**Calculated change in volume per atom, maximum atomic spin moment and density of states near the Fermi level of point defects in crystals that contain rhodium**

In the table that follows, 9 point defects in crystals that contain rhodium are listed together with their change in volume per atom, maximum atomic spin moment and density of states near the Fermi level. These values were not measured but calculated, with r2SCAN in VASP.

```
crystal    crystal structure                      defect  change in volume (%)  max. spin moment of an atom (μB)  DOS within 0.4 eV of the Fermi level (states/eV per atom)
Rh3Pb2Se2               R-3m  Mn-doped, cell of 28 atoms                −1.508                              4.49                                                        0.4
Al2CuRh               P4/mmm                      25% Fe                −1.308                              1.28                                                        0.3
Rh                       fcc                    6.25% Fe                −0.486                              3.28                                                        1.3
RhRu7                  P-6m2                    3.57% Mn                −0.026                              3.27                                                        0.9
Al4RhIr               P4/mmm  Mn-doped, cell of 24 atoms                 0.056                              2.61                                                        0.3
CaRhO3                  Cmcm                     16.7% N                 0.157                              0.29                                                        0.2
Al2CoRh               P4/mmm                      25% Pd                 1.074                              0.78                                                        0.3
CrRh3             Cu3Au type                    16.7% Pt                 1.155                              2.89                                                        1.1
Co7Rh3                  P3m1                    14.3% Fe                 1.228                              2.92                                                        1.0
```

As a tendency, the density of states near the Fermi level increased along with the maximum atomic spin moment across the table. An exception was found in Mn-doped Rh3Pb2Se2 and CrRh3 with 16.7% Pt. Although the maximum atomic spin moment was larger for Mn-doped Rh3Pb2Se2 (4.49 μB) than for CrRh3 with 16.7% Pt (2.89 μB), the density of states near the Fermi level of Mn-doped Rh3Pb2Se2 was lower: 0.4 states/eV per atom against 1.1 states/eV per atom. Crystals that contain aluminium, of which there were 3, had a mean maximum atomic spin moment of 1.56 μB, compared with 2.86 μB for all others. The values of the maximum atomic spin moment spanned the range between CaRhO3 with 16.7% N, with 0.29 μB, and Mn-doped Rh3Pb2Se2, with 4.49 μB.